### Crystals that contain phosphorus: mean nearest-neighbour distances

For this report I calculated the mean nearest-neighbour distances of 13 crystals that contain phosphorus, using GFN1-xTB in tblite, and the results are gathered in the table below. The mean atomic mass was not calculated but simply worked out from each formula.

| crystal | structure | mean atomic mass (u) | mean nearest-neighbour distance (Å) |
|---|---|---|---|
| B2PN | Cmm2 | 16.65 | 1.57 |
| B2PN | P4/mmm | 16.65 | 1.98 |
| B3AsP2 | Cm | 28.22 | 1.99 |
| Al3BAs2P2 | P3m1 | 37.94 | 2.26 |
| Al5Ga2InAs6P2 | Pm | 56.29 | 2.40 |
| Ga3InP4 | P3m1 | 55.99 | 2.45 |
| Ga5InAs3P3 | P31m | 65.09 | 2.45 |
| Ga4AsP3 | P-43m | 55.84 | 2.45 |
| Al2In2AsP3 | R3m | 56.43 | 2.46 |
| GaIn3AsP3 | R3m | 72.75 | 2.52 |
| In5AsP4 | Cm | 77.29 | 2.59 |
| In3AsP2 | Pmm2 | 80.22 | 2.59 |
| In10SbAsP8 | Pm | 79.63 | 2.59 |

Crystals whose mean nearest-neighbour distance is larger mostly turn out to have a higher mean atomic mass as well. Ga4AsP3 and Al5Ga2InAs6P2 are a case where the tendency fails, since Ga4AsP3 has the larger mean nearest-neighbour distance (2.45 Å compared with 2.40 Å) but a mean atomic mass that is lower (55.84 u compared with 56.29 u).